The table lists density of states at the Fermi level and volume per atom for 7 crystals that contain vanadium. All values were obtained from PBEsol calculations in the unnamed code.

```
crystal     structure  DOS at the Fermi level (states/eV per atom)  volume per atom (Å³)
Ba2VBiO6           Pm                                         0.23                18.150
HfV2      cubic Laves                                         2.13                15.668
VPb2BiO6       P4/mmm                                         0.17                14.026
VNiAu            Imm2                                         0.74                13.261
V3Ga            Pm-3n                                         2.09                13.165
VNiCu            Imm2                                         0.68                11.359
VH          rock salt                                         0.80                 7.421
```

Volumes per atom range from 7.421 Å³ for VH to 18.150 Å³ for Ba2VBiO6. The tabulated values show no consistent link between density of states at the Fermi level and volume per atom.